Crystals with the zinc-blende structure: minimum direct gaps

Using AM05 as implemented in Elk, we obtain the minimum direct gaps of 12 crystals with the zinc-blende structure, shown in the table. We use crystal structures that were previously relaxed with PBEsol. We take the mean atomic mass from the formula, so it does not depend on the calculations.

```
crystal	mean atomic mass (u)	minimum direct gap (eV)
SiGe	50.4	1.579
BeSe	44.0	4.352
AgCl	71.7	1.190
CuCl	49.5	0.695
SnC	65.4	0.866
ZnO	40.7	0.730
ZnSe	72.2	1.327
HfC	95.3	0.195
CdTe	120.0	0.718
LiCl	21.2	6.125
ZnS	48.7	2.206
CdSe	95.7	0.575
```

Of all crystals listed, LiCl shows the largest minimum direct gap, at 6.125 eV, while HfC shows the smallest, at 0.195 eV. Crystals with a higher mean atomic mass tend to have a smaller minimum direct gap, although the trend is not strict. SiGe departs from this trend: its mean atomic mass is higher than that of ZnO (50.4 u against 40.7 u), yet its minimum direct gap is larger (1.579 eV against 0.730 eV).